The table lists the volume per atom and density of states near the Fermi level of 17 crystals of space group R3m that contain tin, calculated with PBEsol in VASP. One column is not a calculated result: the mean atomic mass, which is fixed by the formula.

\begin{tabular}{lrrr}
\hline
crystal & mean atomic mass (u) & volume per atom (Å³) & DOS within 0.2 eV of the Fermi level (states/eV per atom) \\
\hline
HgSnTeSe & 131.47 & 26.505 & 0.40 \\
Si3Sn2C3 & 44.71 & 16.596 & 0.24 \\
ZnSnBi2 & 150.51 & 33.767 & 0.16 \\
In2AgSn & 114.05 & 24.770 & 0.43 \\
NbSnC2 & 58.91 & 15.025 & 0.38 \\
V2GeSn & 73.31 & 18.587 & 0.89 \\
CdSnPbTe4 & 135.53 & 30.267 & 0.56 \\
Cd2Sn2C3 & 71.18 & 16.579 & 0.21 \\
Li2CdGe2Sn & 65.04 & 20.776 & 0.17 \\
Li4ZnAg2Sn & 53.45 & 15.973 & 0.27 \\
Zn2Sn2C3 & 57.74 & 14.335 & 0.14 \\
Si7Sn3 & 55.27 & 24.048 & 0.07 \\
Mg2ZnNiSn2 & 68.35 & 19.769 & 0.38 \\
SiSn2C & 69.38 & 21.045 & 0.21 \\
Ta3GeSnC3 & 96.28 & 16.030 & 0.52 \\
Ge2SnPb5C2 & 132.40 & 24.820 & 0.46 \\
GeSn5C4 & 71.42 & 18.114 & 0.31 \\
\hline
\end{tabular}

Of all the crystals listed, ZnSnBi2 has the largest volume per atom (33.767 Å³) and Zn2Sn2C3 the smallest (14.335 Å³). In most cases, a crystal with a larger volume per atom also has a higher mean atomic mass. Compare Si7Sn3 with Ta3GeSnC3. The volume per atom of Si7Sn3 is larger (24.048 Å³ against 16.030 Å³), while its mean atomic mass is lower (55.27 u against 96.28 u). Compare Si3Sn2C3 and NbSnC2 as well. The volume per atom of Si3Sn2C3 (16.596 Å³) is larger than that of NbSnC2 (15.025 Å³), while the mean atomic mass of Si3Sn2C3 is lower, with 44.71 u against 58.91 u. A mean volume per atom of 17.818 Å³ is found for the 8 crystals that contain carbon, and one of 23.829 Å³ for the others. Li4ZnAg2Sn and Ta3GeSnC3 have nearly the same volume per atom (15.973 Å³ and 16.030 Å³), but clearly different values of mean atomic mass: 53.45 u and 96.28 u.